The defect formation energy, maximum shift of a host atom and maximum gap near the Fermi level of 9 hafnium vacancies were computed with PBEsol. VASP 6.6.1 was used for all runs, and the table shows the results.

| crystal | crystal structure | defect | defect formation energy (eV) | max. shift of a host atom (Å) | max. gap near the Fermi level (eV) |
|---|---|---|---|---|---|
| ZrHf2TiO8 | Pm | Hf vacancy (site 2 of 2), cell of 23 atoms | 15.01 | 1.45 | 2.64 |
| Hf5GeN8 | Pm | Hf vacancy (site 3 of 5), cell of 27 atoms | 9.52 | 1.24 | 0.91 |
| HfTi3O8 | P-4m2 | Hf vacancy, cell of 47 atoms | 17.04 | 0.55 | 1.71 |
| HfTiO4 | I-4m2 | Hf vacancy, cell of 29 atoms | 17.10 | 0.47 | 2.15 |
| Ba2SrHf3O9 | Cmmm | Hf vacancy (site 1 of 2), cell of 29 atoms | 17.47 | 0.27 | 3.64 |
| ZrHf3O8 | P-42m | Hf vacancy (site 2 of 2), cell of 23 atoms | 16.72 | 0.26 | 3.13 |
| ZrHfO4 | Pmmn | Hf vacancy, cell of 47 atoms | 17.21 | 0.25 | 3.81 |
| Ba2Hf7O16 | R-3 | Hf vacancy (6-fold site), cell of 24 atoms | 18.70 | 0.24 | 4.38 |
| HfSnO4 | Cmmm | Hf vacancy, cell of 23 atoms | 17.57 | 0.17 | 2.51 |

The defect formation energy is highest for the Hf vacancy in Ba2Hf7O16 (18.70 eV) and lowest for the Hf vacancy in Hf5GeN8 (9.52 eV). Crystals with a higher defect formation energy mostly have a smaller maximum shift of a host atom. Compare the Hf vacancy in HfTiO4 with the Hf vacancy in ZrHf3O8. The defect formation energy is 17.10 eV for the Hf vacancy in HfTiO4 and 16.72 eV for the Hf vacancy in ZrHf3O8. The maximum shift of a host atom is 0.47 Å for the Hf vacancy in HfTiO4 and 0.26 Å for the Hf vacancy in ZrHf3O8, so it is larger for the crystal with the higher defect formation energy. The defect energies are for neutral defects. Atoms are exchanged with the pure elements.